**The maximum atomic spin moments of crystals that contain germanium from calculation**

We start with 14 crystals that contain germanium. Their maximum atomic spin moments were calculated with LAK in VASP, and the table shows the results. Keep in mind that a different method, PBE, was used to relax the crystal structures before these calculations were done. The mean atomic mass in the table is not a calculated result. It follows directly from the chemical formula.

```
crystal              mean atomic mass (u)  max. spin moment of an atom (μB)
MnCo2Ge (Heusler)                    61.4                              3.32
Zr2Fe3Ge (P6_3/mmc)                  70.4                              2.50
MnRh2Ge (Heusler)                    83.3                              3.93
NdNi2Ge2 (I4/mmm)                    81.4                              2.88
Mn3FeGe4 (R3)                        63.9                              2.88
MnGeN2 (P3m1)                        38.9                              4.03
MnFe2Ge (Heusler)                    59.8                              2.70
Co2PdRuGe2 (P-6m2)                   78.4                              1.97
MnGeO4 (Cmmm)                        31.9                              2.84
TaRuGePbO6 (F-43m)                   65.8                              0.82
Co4Si3Ge (Pm)                        49.1                              0.75
Co2Pt4Ge3 (Amm2)                    124.0                              1.59
TaFeGePbO6 (F-43m)                   61.3                              4.20
MgMnGe (P4/nmm)                      50.6                              3.41
```

At one end of the range is TaFeGePbO6, whose maximum atomic spin moment is largest in the table at 4.20 μB, and at the other end is Co4Si3Ge, whose maximum atomic spin moment is smallest, at 0.75 μB. If you compare the maximum atomic spin moment with the mean atomic mass crystal by crystal, no clear trend appears. Taking the mean maximum atomic spin moment of the 7 crystals that contain manganese gives 3.30 μB, and the same mean for all the others gives 2.10 μB.